Maximum zone-centre phonon frequency without LO shift and bulk modulus in crystals that contain indium

The maximum zone-centre phonon frequency without LO shift and bulk modulus of 20 crystals that contain indium were calculated with MACE-MPA-0 in MACE and are tabulated below.

```
crystal	structure	max. phonon at Γ, no LO shift (cm⁻¹)	bulk modulus (GPa)
Ti3InN4	Pm-3m	571	250
Y2ScInN4	R-3m	550	167
InCuSi2O6	R3	725	165
YIn4N5	C2/m	505	153
Nb6InSi	Pm-3	211	144
AlInO3	R3	623	140
AlGaIn2O4	P-6m2	585	131
In2CuO4	spinel	476	110
In4SiO8	C2/m	847	97
GaInP2	P-4m2	326	74
AlIn5Ni3	P3m1	199	74
AlIn2As2P	Cm	402	66
AlInS3	C2/m	352	61
InNiSn2	P-6m2	179	56
AlIn2BSbAs3	Cm	439	54
Ga3InBiAs3	Amm2	227	49
Ga3InSb4	P3m1	199	46
Mg2InAgSe4	Cm	275	42
Mg2GaIn2Hg	Pm	198	38
LiMn2InTe4	I-42m	331	30
```

In4SiO8 has the highest maximum zone-centre phonon frequency without LO shift in the table, at 847 cm⁻¹, and InNiSn2 the lowest, at 179 cm⁻¹. In most cases the bulk modulus is higher where the maximum zone-centre phonon frequency without LO shift is higher. Although the maximum zone-centre phonon frequency without LO shift of AlIn2BSbAs3 is higher than that of Nb6InSi (439 cm⁻¹ against 211 cm⁻¹), its bulk modulus is lower (54 GPa against 144 GPa). Crystals that contain oxygen, 5 in number, average a maximum zone-centre phonon frequency without LO shift of 651 cm⁻¹, the others 331 cm⁻¹.